Values of surface energy, ionisation energy and band gap for films that contain sulfur

Here you'll find 16 films that contain sulfur. For each, the surface energy, ionisation energy and band gap were calculated with PBEsol in Quantum ESPRESSO.

| crystal | crystal structure | film | surface energy (J/m²) | ionisation energy (eV) | band gap (eV) |
|---|---|---|---|---|---|
| KCSN(010) | Pbcm | 13.1 Å | 0.181 | 5.963 | 4.057 |
| Rb2S3(100) | Cmc2_1 | 11.0 Å | 0.237 | 4.517 | 1.377 |
| SnPb4TeS4(11-20) | R3m | 4.2 Å | 0.247 | 4.643 | 1.403 |
| Pb5Se3S2(100) | I4/mmm | 4.3 Å | 0.265 | 4.825 | 1.566 |
| CdPb4Te4S(11-20) | R3m | 8.8 Å | 0.279 | 4.795 | 0.946 |
| Ge2SnSe2S(11-20) | P3m1 | 7.9 Å | 0.295 | 4.806 | 0.791 |
| Mg2Zn2Te3S(010) | Cm | 10.6 Å | 0.299 | 5.501 | 2.027 |
| CuBS2(110) | I-42d | 3.5 Å | 0.335 | 5.878 | 2.107 |
| Zn3Hg2SeS4(11-20) | R3m | 5.9 Å | 0.339 | 5.964 | 1.797 |
| Zn2SeS(100) | Pmn2_1 | 3.9 Å | 0.350 | 6.145 | 2.951 |
| MgZn3Cd2S6(10-10) | P31m | 17.6 Å | 0.384 | 6.118 | 2.061 |
| Zn4HgS5(11-20) | R3m | 7.7 Å | 0.402 | 5.955 | 1.810 |
| SnPb4Se3S2(11-20) | R-3m | 6.4 Å | 0.556 | 4.145 | 0.161 |
| BaZrS3(100) | Pnma | 10.6 Å | 0.612 | 5.834 | 0.941 |
| NaBiS2(11-20) | R-3m | 6.0 Å | 0.702 | 4.527 | 0.511 |
| BaS(110) | rock salt | 11.4 Å | 0.732 | 3.754 | 1.585 |

The ionisation energy and the band gap mostly move together, so a higher ionisation energy usually means a larger band gap. Not every pair fits. The ionisation energy of Ge2SnSe2S(11-20) is higher than that of BaS(110) (4.806 eV against 3.754 eV), and still the band gap of Ge2SnSe2S(11-20) is smaller (0.791 eV against 1.585 eV). Zn3Hg2SeS4(11-20) and CuBS2(110) also go against the trend. Zn3Hg2SeS4(11-20) has the higher ionisation energy (5.964 eV against 5.878 eV), yet its band gap is smaller (1.797 eV against 2.107 eV). KCSN(010) comes out on top for band gap with 4.057 eV, while SnPb4Se3S2(11-20) sits at the bottom with 0.161 eV.